### The lattice parameter b, density and lattice parameter a of crystals of space group Pm that contain carbon

The table covers 9 crystals of space group Pm that contain carbon. For each one it lists the lattice parameter b, density and lattice parameter a, as calculated in SIESTA with AM05.

| crystal | b (Å) | density (g/cm³) | a (Å) |
|---|---|---|---|
| Ta2W3C2N3 | 2.8338 | 15.67 | 5.035 |
| Nb2W3C2N3 | 2.8305 | 12.84 | 5.043 |
| V2W3C2N3 | 2.7549 | 12.53 | 4.892 |
| HfTa2NbV2C4 | 3.0915 | 10.85 | 5.358 |
| Ta2NbV2CrC4 | 3.0152 | 9.80 | 5.213 |
| TiNb5W2C4 | 3.0539 | 9.75 | 4.847 |
| TiTa2NbV2C4 | 3.0544 | 9.38 | 5.287 |
| Ge5Sn2C | 4.0697 | 5.44 | 6.952 |
| SiGe10Sn4C | 4.0679 | 5.31 | 7.082 |

Of all the crystals listed, Ta2W3C2N3 has the highest density (15.67 g/cm³) and SiGe10Sn4C the lowest (5.31 g/cm³). A larger lattice parameter b usually goes with a lower density in this table. This is a tendency, and it has exceptions. A counterexample is Ta2W3C2N3, which has a larger lattice parameter b than V2W3C2N3 (2.8338 Å against 2.7549 Å) and still a density that is higher (15.67 g/cm³ against 12.53 g/cm³). Look also at HfTa2NbV2C4 and TiNb5W2C4. The lattice parameter b is larger for HfTa2NbV2C4, with 3.0915 Å against 3.0539 Å for TiNb5W2C4. The density of HfTa2NbV2C4, however, is higher: 10.85 g/cm³ for HfTa2NbV2C4 against 9.75 g/cm³ for TiNb5W2C4.